Formation energy, band gap, lattice parameter a and density of crystals of space group Fm-3m

The table lists formation energy, band gap, lattice parameter a and density for 17 crystals of space group Fm-3m, calculated with RPBE in SIESTA. Keep in mind that these calculations say nothing about whether every crystal here can actually be made. Some exist only on paper.

```
crystal,formation energy (eV/atom),band gap (eV),a (Å),density (g/cm³)
TiNbCl6,-1.3670,0.000,9.722,2.555
ZrNbCl6,-1.4503,0.000,9.930,2.692
Cs2NaLaCl6,-2.4119,4.547,11.319,2.933
Cs2LaTlCl6,-2.2263,3.914,11.851,3.279
HfNbCl6,-1.4039,0.000,9.893,3.321
Cs2LaAgCl6,-2.1126,3.563,11.258,3.376
Rb2PtCl6,-1.4587,1.858,10.342,3.475
Sr3In,-0.2468,0.000,8.754,3.739
Cs6TeSF2,-1.8337,1.778,11.882,3.940
Cs2CdHgCl6,-1.6299,0.854,10.818,4.153
K2NbSbO6,-1.8656,1.353,8.143,4.783
Rb2CdHgF6,-2.4708,2.105,9.206,5.090
Ba2LaPO6,-2.5638,4.270,8.356,6.153
Ba2TiSnO6,-2.5246,2.220,8.302,6.236
Ba2ZrSnO6,-2.6458,3.171,8.503,6.272
La3In,-0.1447,0.000,8.245,6.300
Ba2HfTiO6,-3.1843,2.310,8.289,6.963
```

A close match in formation energy does not mean a close band gap: Ba2LaPO6 (-2.5638 eV/atom, 4.270 eV) and Ba2TiSnO6 (-2.5246 eV/atom, 2.220 eV) show this. In most pairs, the crystal with the higher formation energy has the smaller band gap. An exception appears with Cs2NaLaCl6 (formation energy -2.4119 eV/atom, band gap 4.547 eV) and Ba2HfTiO6 (formation energy -3.1843 eV/atom, band gap 2.310 eV): the crystal with the higher formation energy, Cs2NaLaCl6, has the larger band gap. For the 4 crystals that contain niobium, the mean band gap is 0.338 eV. For all other crystals it is 2.353 eV.